Below are calculated values for 9 crystals that contain nickel. The table gives the Drude plasma energy, density of states near the Fermi level and c-axis product of resistivity and mean free path, computed with PBE in VASP.

```
crystal,Drude plasma energy (eV),DOS within 0.2 eV of the Fermi level (states/eV per atom),c-axis product of resistivity and mean free path (×10⁻¹⁶ Ω m²)
Fe2CoNi2 (I4/mmm),5.6,0.68,11.2
MnCo2Ni (P4mm),4.4,1.40,11.5
VNi3 (I4/mmm),3.7,0.70,12.3
TlNi2Se2 (I4/mmm),3.8,0.99,21.5
MnFe2Ni (P3m1),4.9,1.30,8.7
Co2NiAg (P4/mmm),6.2,1.41,5.5
AlNiCuW (P4mm),5.2,0.53,16.3
InNiAuSn (P3m1),6.7,0.54,15.2
LaAl3Ni (I4mm),4.3,0.55,14.6
```

As a tendency, the c-axis product of resistivity and mean free path is smaller in crystals whose density of states near the Fermi level is higher. Compare TlNi2Se2 with LaAl3Ni. The density of states near the Fermi level is 0.99 states/eV per atom for TlNi2Se2 and 0.55 states/eV per atom for LaAl3Ni. The c-axis product of resistivity and mean free path is 21.5 ×10⁻¹⁶ Ω m² for TlNi2Se2 and 14.6 ×10⁻¹⁶ Ω m² for LaAl3Ni, so it is larger for the crystal with the higher density of states near the Fermi level.